Calculations with PET-OMAD-S in UPET were carried out for 7 crystals that contain lead, and the resulting elastic constant C12, elastic constant C33 and elastic constant C11 are collected in the table.

| crystal | C12 (GPa) | C33 (GPa) | C11 (GPa) |
|---|---|---|---|
| GaPt6Pb (P4/mmm) | 177.5 | 251 | 245 |
| CdAu3Pb (P3m1) | 98.0 | 106 | 99 |
| Si4PbC5 (P3m1) | 98.0 | 448 | 380 |
| AuRhPb4 (I422) | 61.3 | 114 | 100 |
| Pb4TeSe2S (P3m1) | 42.8 | 75 | 52 |
| Be2Pb2AsP3 (R3m) | 38.3 | 133 | 112 |
| Li2SnPbTe4 (I-4) | 19.2 | 30 | 24 |

Sorted by elastic constant C33, the crystals fall into precisely the order obtained by sorting by elastic constant C11. In terms of elastic constant C33, Si4PbC5 comes out on top with 448 GPa, and Li2SnPbTe4 at the bottom with 30 GPa.